The maximum atomic spin moment and gap between filled and empty levels of point defects in crystals that contain sulfur

This table lists the maximum atomic spin moment and gap between filled and empty levels of 10 point defects in crystals that contain sulfur. All values were calculated with LAK in VASP 6.6.1. Keep in mind where the structures come from. They were relaxed earlier with PBE.

```
crystal,crystal structure,defect,max. spin moment of an atom (μB),gap between filled and empty levels (eV)
Ba4In2Te2S5,P4/mbm,"In vacancy, cell of 25 atoms",0.432,0.509
Sn2SeS3,Ima2,"Fe-doped, cell of 24 atoms",2.216,0.506
NaLi2PS4,I-4,"As-doped, cell of 32 atoms",0.376,1.217
AgGaS2,I-42d,"Ag vacancy, cell of 31 atoms",0.053,0.000
CsLaS2,R-3m,"P-doped, cell of 28 atoms",0.326,0.868
MnS,R-3m,"S vacancy, cell of 27 atoms",4.378,1.367
KBiS2,R-3m,"Bi vacancy, cell of 27 atoms",0.147,0.000
CuAgS,Cmcm,"Ni-doped, cell of 24 atoms",0.823,0.098
Pt4SeS7,–,"Br-doped, sheet, cell of 36 atoms",0.122,0.000
CoSbS,P2_13,"S-on-Co antisite, cell of 24 atoms",0.328,0.000
```

Now compare gap between filled and empty levels and maximum atomic spin moment. Crystals with a larger gap between filled and empty levels mostly have a larger maximum atomic spin moment as well. This is a tendency, not a strict rule. Not every pair follows the trend. For As-doped NaLi2PS4 the gap between filled and empty levels is 1.217 eV and the maximum atomic spin moment is 0.376 μB. For Fe-doped Sn2SeS3 they are 0.506 eV and 2.216 μB. So As-doped NaLi2PS4 has the larger gap between filled and empty levels, but its maximum atomic spin moment is smaller.